Calculated band gap and surface energy: films that contain caesium

In GPAW 26.7.0, we ran LDA calculations on 9 films that contain caesium. The table holds the resulting band gap and surface energy.

```
crystal           crystal structure    film  band gap (eV)  surface energy (J/m²)
CsK4(010)                      C2/m   7.4 Å            0.0                  0.116
CsSc3Au2Te6(110)               C2/m   4.0 Å            0.8                  0.485
CsPbBr3(100)                 I4/mcm   4.0 Å            1.7                  0.272
Cs2GeCl6(111)                 Fm-3m  11.4 Å            2.1                  0.131
CsICl2(11-20)                  R-3m   6.0 Å            2.2                  0.132
Cs2SnCl6(111)                 Fm-3m  17.3 Å            2.5                  0.124
Cs2TeCl6(111)                 Fm-3m   5.8 Å            2.5                  0.121
CsCl(110)                 CsCl type  16.8 Å            4.6                  0.237
Cs2ZrF6(10-10)                P-3m1   5.4 Å            6.6                  0.256
```

In this table, the surface energy and the band gap show no clear relation. Averaged over the 5 crystals that contain chlorine, the surface energy comes to 0.149 J/m². The other crystals average 0.282 J/m². With 0.485 J/m², the surface energy of CsSc3Au2Te6(110) is the highest in this table. The surface energy of CsK4(010), 0.116 J/m², is the lowest.